### Debye temperature and minimum optical phonon frequency for a set of crystals that contain oxygen

For 10 crystals that contain oxygen, the Debye temperature and minimum optical phonon frequency were calculated with PBEsol, using the unnamed plane-wave code, and the results are collected in the following table. No calculation is needed for the mean atomic mass, which is determined by the formula of each crystal.

```json
[
  {"crystal": "LuTaO4", "structure": "Pnc2", "elastic Debye temperature (K)": 284.0, "mean atomic mass (u)": 70.0, "min. optical phonon at Γ (cm⁻¹)": 91.26},
  {"crystal": "LuTaO4", "structure": "Pmn2_1", "elastic Debye temperature (K)": 240.8, "mean atomic mass (u)": 70.0, "min. optical phonon at Γ (cm⁻¹)": 17.86},
  {"crystal": "La2TiInO6", "structure": "R-3", "elastic Debye temperature (K)": 384.3, "mean atomic mass (u)": 53.7, "min. optical phonon at Γ (cm⁻¹)": 55.41},
  {"crystal": "Sr2LaRuO6", "structure": "R-3", "elastic Debye temperature (K)": 364.9, "mean atomic mass (u)": 51.1, "min. optical phonon at Γ (cm⁻¹)": 103.02},
  {"crystal": "ScTaO4", "structure": "P2_1", "elastic Debye temperature (K)": 549.6, "mean atomic mass (u)": 48.3, "min. optical phonon at Γ (cm⁻¹)": 120.76},
  {"crystal": "Ca2In2O5", "structure": "Pmm2", "elastic Debye temperature (K)": 353.5, "mean atomic mass (u)": 43.3, "min. optical phonon at Γ (cm⁻¹)": 78.34},
  {"crystal": "LiPbBO4", "structure": "I-4", "elastic Debye temperature (K)": 351.3, "mean atomic mass (u)": 41.3, "min. optical phonon at Γ (cm⁻¹)": 160.74},
  {"crystal": "RbKNb2O6", "structure": "R3m", "elastic Debye temperature (K)": 390.8, "mean atomic mass (u)": 40.6, "min. optical phonon at Γ (cm⁻¹)": 149.11},
  {"crystal": "Mg2V2O7", "structure": "C2/m", "elastic Debye temperature (K)": 528.0, "mean atomic mass (u)": 23.9, "min. optical phonon at Γ (cm⁻¹)": 74.96},
  {"crystal": "MgO", "structure": "wurtzite", "elastic Debye temperature (K)": 560.7, "mean atomic mass (u)": 20.2, "min. optical phonon at Γ (cm⁻¹)": 190.64}
]
```

The highest Debye temperature in the table is found for MgO, at 560.7 K, and the lowest Debye temperature for LuTaO4 (Pmn2_1), at 240.8 K. Crystals with a higher mean atomic mass are generally found to have a lower Debye temperature, although the trend is not followed in every case. Exceptions do occur. For La2TiInO6, a mean atomic mass of 53.7 u is found together with a Debye temperature of 384.3 K, and for LiPbBO4, a mean atomic mass of 41.3 u together with a Debye temperature of 351.3 K. Thus La2TiInO6 has the higher mean atomic mass, but its Debye temperature is higher. A further exception is given by ScTaO4 and RbKNb2O6: ScTaO4 has the higher mean atomic mass (48.3 u against 40.6 u), yet its Debye temperature of 549.6 K is higher than the 390.8 K found for RbKNb2O6.